This table covers 13 crystals that contain ruthenium. For each crystal it gives formation energy and density of states near the Fermi level, as calculated with LAK in VASP.

```
crystal	formation energy (eV/atom)	DOS within 0.2 eV of the Fermi level (states/eV per atom)
HfRu (CsCl type)	-0.9470	0.147
Zr2RuN3 (P-3m1)	-1.1635	0.356
Al3RhRu2 (P-3m1)	-0.9174	0.447
AlCu2Ru (F-43m)	-0.1978	0.372
NbRuMo2 (F-43m)	-0.0485	0.878
Al3Ru2 (I4/mmm)	-0.8126	0.228
IrRu3 (Pmm2)	-0.0600	0.849
Ta2Ni3Ru3 (Pmmm)	-0.2630	0.823
NbPtRu2 (P4/mmm)	-0.4630	0.713
Al2CoRu (P4/mmm)	-0.5839	0.432
AlRu (CsCl type)	-0.7484	0.776
YRu2Si2 (I4/mmm)	-0.9478	0.461
TaNbRu2 (P4/mmm)	-0.3866	0.809
```

The formation energy ranges from -1.1635 eV/atom for Zr2RuN3 to -0.0485 eV/atom for NbRuMo2. The table shows a tendency. As the density of states near the Fermi level grows, the formation energy mostly grows as well.

The tendency fails for AlRu and AlCu2Ru. The density of states near the Fermi level is 0.776 states/eV per atom for AlRu and 0.372 states/eV per atom for AlCu2Ru. The formation energy is -0.7484 eV/atom for AlRu and -0.1978 eV/atom for AlCu2Ru, so that of AlRu is lower. The 3 crystals that contain niobium have a mean formation energy of -0.2994 eV/atom. For the others the mean is -0.6641 eV/atom.